**Worked example: minimum direct gap, ionisation energy and electron affinity of films with (001) faces**

We start with a table of 11 films with (001) faces. Its columns show the minimum direct gap, ionisation energy and electron affinity, each calculated with VASP at the PBE level. These calculations start from crystal structures that had been relaxed with another method, namely PBEsol.

```
crystal,crystal structure,film,minimum direct gap (eV),ionisation energy (eV),electron affinity (eV)
PtP2(001),Pa-3,5.7 Å,0.518,5.39,4.87
TiO2(001),Pnma,18.0 Å,2.757,6.61,3.97
Ge(001),Cmcm,"19.8 Å, H-capped",0.323,4.16,3.93
Si(001),Cmcm,"12.7 Å, H-capped",0.595,4.41,3.86
ZrHfO4(001),P2_1/c,5.4 Å,3.585,6.72,3.14
HfSO(001),P2_13,11.3 Å,2.105,5.03,2.92
Sc2AlN3(001),Immm,18.3 Å,0.694,3.32,2.68
SrMgS2(001),–,"10 Å, Sr at the surface",1.951,4.47,2.52
HfO2(001),I4_1/amd,10.5 Å,3.763,5.90,2.26
CsI(001),rock salt,15.3 Å,3.975,5.43,1.46
Ba5P4(001),Pnma,8.4 Å,0.860,2.15,1.35
```

Broadly speaking, where the ionisation energy is higher, the minimum direct gap is larger as well. Compare PtP2(001) with Ba5P4(001). Although PtP2(001) has the higher ionisation energy of the two (5.39 eV and 2.15 eV), its minimum direct gap of 0.518 eV is smaller than the 0.860 eV of Ba5P4(001). TiO2(001) and CsI(001) form another exception: TiO2(001) has the higher ionisation energy (6.61 eV against 5.43 eV), yet its minimum direct gap of 2.757 eV is smaller than that of CsI(001), which is 3.975 eV. Compare PtP2(001) with CsI(001). Their ionisation energy is almost identical, at 5.39 eV and 5.43 eV, yet the minimum direct gap is 0.518 eV for PtP2(001) and 3.975 eV for CsI(001). Averaged over the 4 crystals that contain oxygen, the minimum direct gap is 3.053 eV, compared with 1.274 eV for the remaining crystals. Of the crystals in the table, CsI(001) has the largest minimum direct gap, at 3.975 eV, and Ge(001) has the smallest, at 0.323 eV.